# Crystals with the rock-salt structure: Debye temperature, lattice parameter a and elastic constant C11

The table below lists the Debye temperature, lattice parameter a and elastic constant C11 of 8 crystals with the rock-salt structure, all calculated with SevenNet-l3i5 in SevenNet 0.13.0.

```json
[
  {"crystal": "ZrC", "elastic Debye temperature (K)": 669.8, "a (Å)": 4.72, "C11 (GPa)": 458},
  {"crystal": "ErS", "elastic Debye temperature (K)": 248.8, "a (Å)": 5.47, "C11 (GPa)": 202},
  {"crystal": "YS", "elastic Debye temperature (K)": 303.7, "a (Å)": 5.54, "C11 (GPa)": 198},
  {"crystal": "NaCl", "elastic Debye temperature (K)": 298.1, "a (Å)": 5.69, "C11 (GPa)": 46},
  {"crystal": "HfC", "elastic Debye temperature (K)": 525.2, "a (Å)": 4.65, "C11 (GPa)": 502},
  {"crystal": "TiC", "elastic Debye temperature (K)": 888.0, "a (Å)": 4.34, "C11 (GPa)": 492},
  {"crystal": "PbSe", "elastic Debye temperature (K)": 176.0, "a (Å)": 6.22, "C11 (GPa)": 102},
  {"crystal": "LuS", "elastic Debye temperature (K)": 228.8, "a (Å)": 5.38, "C11 (GPa)": 196}
]
```

Where the elastic constant C11 is higher, the lattice parameter a is mostly smaller. Not every pair fits. With an elastic constant C11 of 202 GPa, ErS is ahead of LuS at 196 GPa, but its lattice parameter a of 5.47 Å is larger than the 5.38 Å of LuS.